# Films with (311) faces: work function and surface energy

The following table gathers calculated work function and surface energy for 9 films with (311) faces. The calculations were performed in VASP 6.6.1 at the r2SCAN level.

| crystal | crystal structure | film | work function (eV) | surface energy (J/m²) |
|---|---|---|---|---|
| Mg(311) | fcc | 5.4 Å | 3.76 | 0.8 |
| NiSi2(311) | fluorite | 19.5 Å | 4.96 | 1.4 |
| Al2Pt(311) | antifluorite | 10.7 Å | 4.39 | 1.9 |
| Cu3Pt(311) | Cu3Au type | 5.5 Å | 4.72 | 1.9 |
| ThB6(311) | Pm-3m | 4.9 Å | 4.25 | 2.3 |
| Fe3Pt(311) | Cu3Au type | 6.6 Å | 4.37 | 2.3 |
| Ni3Si(311) | Cu3Au type | 7.3 Å | 4.69 | 2.5 |
| Ta(311) | bcc | 5.4 Å | 3.78 | 3.0 |
| VIr3(311) | Cu3Au type | 6.9 Å | 4.78 | 3.4 |

Of the crystals in the table, VIr3(311) has the highest surface energy, at 3.4 J/m², and Mg(311) the lowest, at 0.8 J/m². No evident connection between the surface energy and the work function emerges from these values.